## Calculated lattice parameter a, estimated Vickers hardness, transverse speed of sound and longitudinal speed of sound of crystals of space group P3m1 that contain germanium

In this experiment the lattice parameter a, estimated Vickers hardness, transverse speed of sound and longitudinal speed of sound of 19 crystals of space group P3m1 that contain germanium were computed with GFN1-xTB, and tblite was used for all runs. The table collects the results.

```
crystal     a (Å)  estimated Vickers hardness (GPa)  transverse speed of sound (km/s)  longitudinal speed of sound (km/s)
Ge5Sn7     4.3693                               2.0                             1.532                                3.65
Si2GeSn3   4.3082                               3.3                             2.116                                4.46
SiGe2Sn3   4.3049                               3.3                             2.039                                4.26
Si2Ge3Sn3  4.2103                               1.6                             1.457                                3.72
SiGe7Sn4   4.1969                               2.4                             1.750                                4.07
Si6GeSn5   4.1919                               2.9                             2.104                                4.47
SiGe4Sn    4.1434                               4.3                             2.422                                4.67
Si5Ge4Sn3  4.1344                               4.3                             2.568                                4.86
Si3Ge3Sn2  4.1157                               2.7                             2.003                                4.48
Si5Ge5Sn2  4.1145                               4.0                             2.519                                4.97
Si2Ge3Sn   4.1129                               4.6                             2.625                                4.99
Si5GeSn2   4.0979                               4.2                             2.709                                5.25
SiGe       4.0267                               5.8                             3.261                                5.95
Ge5Sn2C    4.0255                               2.2                             1.619                                4.06
Si7Ge5     4.0007                               5.8                             3.375                                6.17
Si2Ge3C    3.8558                               3.9                             2.548                                5.61
GeC        3.2694                              16.4                             4.383                                7.34
Si7GeSnC7  3.2577                              14.1                             4.904                                8.75
GeSiC2     3.2101                              18.2                             5.235                                8.87
```

Crystals with a higher transverse speed of sound tend to have a higher estimated Vickers hardness as well. The tendency does not hold for Si2Ge3C compared with SiGe4Sn. With 2.548 km/s its transverse speed of sound is higher than the 2.422 km/s of SiGe4Sn, while its estimated Vickers hardness of 3.9 GPa is lower than 4.3 GPa. In the estimated Vickers hardness column, the top value is found for GeSiC2 and the bottom value for Si2Ge3Sn3, 18.2 GPa and 1.6 GPa respectively.